Calculated formation energy and lattice parameter a of crystals of space group P4mm that contain nitrogen

The table covers 11 crystals of space group P4mm that contain nitrogen. Its columns give the formation energy and lattice parameter a. Every value comes from a calculation with PBEsol in Quantum ESPRESSO.

| crystal | formation energy (eV/atom) | a (Å) |
|---|---|---|
| YScAl2N4 | -1.470 | 3.1974 |
| HfNb5CN5 | -1.250 | 3.1182 |
| ZrNb5CN5 | -1.242 | 3.1249 |
| ZrNbCN | -1.186 | 3.1896 |
| Nb2CrMoN2 | -0.930 | 3.0332 |
| Ta3Mo3N4 | -0.908 | 3.0177 |
| HfV2WN2 | -0.863 | 3.0742 |
| Nb3Mo3CN5 | -0.752 | 3.0168 |
| HfNb2WN2 | -0.723 | 3.1214 |
| TaGaPb2N4 | -0.175 | 3.8977 |
| Mn3Co3Ni2N2 | -0.119 | 3.6921 |

For Mn3Co3Ni2N2, the formation energy is -0.119 eV/atom. No other crystal here reaches that. At the other end stands YScAl2N4, with -1.470 eV/atom. Knowing the lattice parameter a of a crystal in this table says little about its formation energy.